For 7 films that contain germanium we compute the ionisation energy, electron affinity and minimum direct gap with WC in GPAW. The table gives the values. A relaxation with r2SCAN precedes these calculations and fixes the structures.

| crystal | crystal structure | film | ionisation energy (eV) | electron affinity (eV) | minimum direct gap (eV) |
|---|---|---|---|---|---|
| GeO2(0001) | P3_221 | 9.5 Å | 8.2 | 4.57 | 3.72 |
| SiGeO4(010) | Cmmm | 6.1 Å | 8.0 | 5.33 | 2.63 |
| SiGe(010) | Cm | 5.9 Å, H-capped | 4.6 | 3.15 | 1.44 |
| TiGeO4(010) | Cmmm | 13.0 Å | 7.7 | 6.43 | 1.31 |
| Si4GeSn(010) | Imm2 | 6.0 Å, H-capped | 4.2 | 3.23 | 0.92 |
| Mg2Ge(111) | antifluorite | 14.7 Å | 3.2 | 2.88 | 0.70 |
| Ge2BiSbTe5(010) | Cm | 9.1 Å | 4.5 | 4.36 | 0.16 |

The minimum direct gap spans from 0.16 eV for Ge2BiSbTe5(010) to 3.72 eV for GeO2(0001). The table shows a tendency for the minimum direct gap to increase with the ionisation energy. TiGeO4(010) departs from this tendency. Its ionisation energy is higher than that of SiGe(010) (7.7 eV against 4.6 eV), but its minimum direct gap is smaller (1.31 eV against 1.44 eV). Averaging over the 3 crystals that contain oxygen, we obtain a minimum direct gap of 2.55 eV. The remaining crystals average 0.80 eV.